Below are 11 point defects in crystals that contain magnesium with their change in volume per atom, gap between filled and empty levels and maximum atomic spin moment. The values come from calculations with HSE06, run in the unnamed plane-wave code.

```
crystal    crystal structure                      defect  change in volume (%)  gap between filled and empty levels (eV)  max. spin moment of an atom (μB)
Mg2AlAgS4              I-42m  Cu-doped, cell of 40 atoms                  −1.1                                       1.1                               0.5
MgWO4                   P2/c                    12.5% Cu                   0.1                                       3.4                               0.8
MgCN2               P6_3/mmc                     12.5% B                   0.3                                       0.0                               0.2
Mg2V2O7                 C2/m   F-doped, cell of 33 atoms                   0.5                                       2.6                               0.8
Mg2InPN4              Pmn2_1  Hg-doped, cell of 64 atoms                   0.6                                       1.0                               0.4
Mg2ZnSe2S             Cmc2_1  Sb-doped, cell of 48 atoms                   1.2                                       1.2                               0.3
MgSiN2                Pna2_1  Na-doped, cell of 32 atoms                   1.7                                       1.1                               0.5
Mg3BN3              P6_3/mmc                    16.7% Ge                   2.1                                       1.2                               0.2
La2MgGeO6                R-3  Sb-doped, cell of 70 atoms                   2.2                                       1.3                               0.2
Mg2SiO4                P-3m1                    12.5% In                   2.3                                       2.1                               0.8
MgGeO3                   R-3   P-doped, cell of 40 atoms                   4.7                                       2.3                               0.4
```

Knowing the change in volume per atom of a crystal here says little about its gap between filled and empty levels. Of these crystals, P-doped MgGeO3 has the largest change in volume per atom, at 4.7 %. Cu-doped Mg2AlAgS4 has the smallest change in volume per atom, at −1.1 %.